**Table of elastic constant C44, shear modulus and band gap for crystals that contain nitrogen**

Below are 8 crystals that contain nitrogen. For each, the table gives elastic constant C44, shear modulus and band gap as calculated with PBEsol in VASP.

| crystal | C44 (GPa) | shear modulus (GPa) | band gap (eV) |
|---|---|---|---|
| Sc3GaN4 (P-43m) | 68.73 | 46 | 1.947 |
| ScN (zinc blende) | 69.72 | 44 | 2.349 |
| Sn3N4 (I-43d) | 72.03 | 39 | 0.295 |
| ZrHf2TiN4 (I-4m2) | 133.92 | 173 | 0.000 |
| Ga2InN3 (I4/mmm) | 144.56 | 119 | 0.246 |
| AlIn3N4 (Pm-3m) | 145.26 | 118 | 0.564 |
| HfTi2C2N (I4mm) | 188.32 | 200 | 0.000 |
| V2WCN2 (P3m1) | 269.00 | 267 | 0.000 |

Band gap and shear modulus tend to move in opposite directions. Where the band gap is larger, the shear modulus is mostly lower. Compare Sc3GaN4 with Sn3N4. Sc3GaN4 has the larger band gap (1.947 eV against 0.295 eV), but its shear modulus is higher (46 GPa against 39 GPa).

Band gaps here are from PBEsol, which usually underestimates them.